### Computed maximum atomic spin moments for crystals of space group P4/nmm

For this table we took 9 crystals of space group P4/nmm and ran PBEsol calculations in GPAW 26.7.0 to get their maximum atomic spin moments. The mean atomic mass column came from the formulas, not from the calculations.

| crystal | max. spin moment of an atom (μB) | mean atomic mass (u) |
|---|---|---|
| CsMnAs | 3.2 | 87.6 |
| CeBiS2O | 0.6 | 85.8 |
| CsMnP | 1.6 | 72.9 |
| MnCrCoRh | 3.1 | 67.2 |
| RbMnP | 1.6 | 57.1 |
| MnCoS | 3.2 | 48.6 |
| KMnP | 2.5 | 41.7 |
| MnAlSi | 1.6 | 36.7 |
| NaMnP | 1.4 | 36.3 |

Knowing the mean atomic mass of a crystal in this set told us little about its maximum atomic spin moment.